# Calculated maximum zone-centre phonon frequency without LO shift and minimum direct gap for crystals of four elements

The table lists maximum zone-centre phonon frequency without LO shift and minimum direct gap for 12 crystals of four elements, calculated with PBEsol+U in the unnamed plane-wave code.

| crystal | max. phonon at Γ, no LO shift (cm⁻¹) | minimum direct gap (eV) |
|---|---|---|
| AlInCdO4 (R3m) | 667.44 | 1.12 |
| Mg3Zn2CdSe6 (P31m) | 289.48 | 1.55 |
| Mg3Zn2CdO6 (P31m) | 548.91 | 1.56 |
| ZnAlInO4 (R3m) | 676.96 | 2.30 |
| KLaTi2O6 (P4/mmm) | 738.58 | 2.44 |
| Ba2ZrSnO6 (P4/mmm) | 711.52 | 2.64 |
| HfTiPb2O6 (P4mm) | 771.13 | 2.77 |
| Sr2TiGeO6 (Fm-3m) | 816.22 | 2.99 |
| KLaZr2O6 (P4/mmm) | 753.87 | 3.19 |
| BaCaZr2O6 (Fm-3m) | 837.92 | 3.23 |
| BaCaHf2O6 (Fm-3m) | 852.79 | 3.61 |
| Sr2HfGeO6 (Fm-3m) | 836.20 | 4.57 |

- As a rule, though not without exceptions, a crystal with a higher maximum zone-centre phonon frequency without LO shift also has a larger minimum direct gap.
- AlInCdO4 and Mg3Zn2CdSe6 run against this: AlInCdO4 has the higher maximum zone-centre phonon frequency without LO shift (667.44 cm⁻¹ against 289.48 cm⁻¹), yet its minimum direct gap is smaller, 1.12 eV against 1.55 eV.
- The maximum zone-centre phonon frequency without LO shift spans 289.48 cm⁻¹ (Mg3Zn2CdSe6) to 852.79 cm⁻¹ (BaCaHf2O6).

Whether every crystal here can actually be made is not settled by calculations of this kind. Some are known only on paper.